You'll find 11 films that contain calcium listed below together with their work function and density of states near the Fermi level, each calculated with PBE using VASP.

| crystal | crystal structure | film | work function (eV) | DOS within 0.2 eV of the Fermi level (states/eV per atom) |
|---|---|---|---|---|
| Ca3Cu2Cl2O4(101) | I4/mmm | 11.4 Å | 5.13 | 0.212 |
| Ca3Mg2Al5Si5(11-20) | – | 10 Å, Mg at the surface | 4.47 | 0.484 |
| CaGa2(10-10) | P6_3/mmc | 7.8 Å | 4.40 | 0.743 |
| CaGa2GeTe(11-20) | P6_3mc | 6.4 Å | 3.89 | 0.382 |
| Ba2Ca3Al5Si5(11-20) | – | 10 Å, Ba at the surface | 3.07 | 0.435 |
| Ca4AgHgSi2(010) | – | 8 Å, Hg at the surface | 2.97 | 0.625 |
| Ca4CdAgSi2(010) | – | 8 Å, Cd at the surface | 2.92 | 0.613 |
| Ba5CaAl4Si4(010) | – | 10 Å, Ca at the surface | 2.83 | 0.641 |
| CaN2(100) | – | 9 Å, Ca at the surface | 2.59 | 0.596 |
| CaMg3Cd2(110) | – | 8 Å, Ca at the surface | 2.50 | 0.498 |
| Ba4Ca6N5(11-20) | – | 9 Å, Ba at the surface | 2.02 | 0.363 |

Comparing work function with density of states near the Fermi level across these crystals, I find no recognisable pattern. The density of states near the Fermi level ranges from 0.212 states/eV per atom for Ca3Cu2Cl2O4(101) up to 0.743 states/eV per atom for CaGa2(10-10).